The table lists the distance to the site's neighbours and change in volume per atom of 14 point defects in crystals that contain selenium, calculated with PET-OMat-S+D3(BJ) in UPET 0.3.1.

| crystal | crystal structure | defect | mean distance to neighbours (Å) | change in volume (%) |
|---|---|---|---|---|
| Sn3Se5S | P3m1 | P-doped, cell of 36 atoms | 2.621 | -2.77 |
| BiSb3Te5Se | R3m | P-doped, cell of 40 atoms | 2.724 | -2.03 |
| Ga2TeSe | P-6m2 | 25% As | 2.451 | -1.42 |
| ZrSnSe3S | Cm | Nb-doped, cell of 36 atoms | 2.578 | -1.20 |
| Sb2Se3 | Pnma | Ti-doped, cell of 40 atoms | 2.552 | -0.34 |
| Mo2TeSe2S | P3m1 | 12.5% As | 2.553 | -0.29 |
| PtSnSe2S2 | P3m1 | Nb-doped, cell of 24 atoms | 2.546 | -0.21 |
| WTeSe | P6_3mc | Mo-doped, −1.5% biaxial strain in the (0001) plane, cell of 24 atoms | 2.621 | -0.16 |
| MgZn2SeS2 | P3m1 | As-doped, +1.5% biaxial strain in the (0001) plane, cell of 24 atoms | 2.407 | 0.21 |
| In2SeS | R3m | As-doped, cell of 32 atoms | 2.602 | 0.35 |
| WMoSe4 | P-6m2 | Ta-doped, cell of 24 atoms | 2.561 | 0.48 |
| Ga4TeSe3 | P3m1 | 8.33% Cl | 2.593 | 0.79 |
| Zn2Hg2SeS3 | P3m1 | In-doped, cell of 48 atoms | 2.557 | 1.10 |
| Sn2SeS3 | P3m1 | 25% Bi | 3.256 | 1.49 |

The change in volume per atom does not follow the distance to the site's neighbours in any clear way here. The change in volume per atom ranges from -2.77 % for P-doped Sn3Se5S to 1.49 % for Sn2SeS3 with 25% Bi.